We calculated the volume per atom and density of 10 crystals that contain cobalt. The method was PBE. The calculations ran in VASP.

| crystal | volume per atom (Å³) | density (g/cm³) |
|---|---|---|
| Cr2CoO4 (spinel) | 10.51 | 5.12 |
| ZrCoAs (P-42m) | 17.34 | 7.19 |
| TiAlCoRh (P4mm) | 13.40 | 7.33 |
| CoNiRuGe6 (Imm2) | 16.17 | 7.47 |
| CoMoSiGe (Pmm2) | 13.29 | 7.99 |
| Fe2Co21B6 (Fm-3m) | 9.73 | 8.32 |
| CoNiCu2 (P2/c) | 11.43 | 8.89 |
| Ti2Co3Rh3 (P-4m2) | 12.92 | 9.34 |
| Ta3AlCo8 (R3m) | 12.43 | 11.60 |
| Co3Pd2Pt2 (I4/mmm) | 13.61 | 13.60 |

For these crystals, knowing the density does not help to guess the volume per atom. We use a simple relation. Density equals mean atomic mass over volume per atom. In units of u and Å³, a factor of 1.6605 gives g/cm³. The highest density in the table belongs to Co3Pd2Pt2, at 13.60 g/cm³. The lowest belongs to Cr2CoO4, at 5.12 g/cm³.

Keep in mind that some of these crystals exist only on paper. The calculations do not show which of them can be made.